Computed elastic constant C13, lattice parameter a and elastic constant C44 across crystals of space group I-4m2 that contain cobalt

Listed here are 11 crystals of space group I-4m2 that contain cobalt with their elastic constant C13, lattice parameter a and elastic constant C44, each obtained from a PET-OMat-S calculation in UPET 0.3.1.

```
crystal,C13 (GPa),a (Å),C44 (GPa)
MnFeCo2,81.73,3.500,155
MnCoB2,178.88,2.945,175
ZrTaCoSi2,112.37,3.760,40
FeCoNi2,153.92,3.567,135
LaCoPdSi2,88.67,4.156,80
TbCoAgB2,103.61,3.761,83
LaCoAgGe2,68.76,4.274,56
LaCoCuGe2,73.00,4.182,61
TiNbCoSi2,107.20,3.648,49
ZrCoRuSi2,118.34,3.912,86
LaCoAuGe2,72.40,4.283,57
```

At 4.283 Å, the lattice parameter a of LaCoAuGe2 is the largest in the set, while MnCoB2 comes lowest with 2.945 Å. With some exceptions, the crystals whose elastic constant C13 is higher show a smaller lattice parameter a. The trend does not hold for ZrCoRuSi2 and MnFeCo2. Although ZrCoRuSi2 has the higher elastic constant C13 (118.34 GPa against 81.73 GPa), its lattice parameter a is larger: 3.912 Å against 3.500 Å. Going down the group in LaCoCuGe2 4.182 Å, LaCoAgGe2 4.274 Å, LaCoAuGe2 4.283 Å, the lattice parameter a increases every time.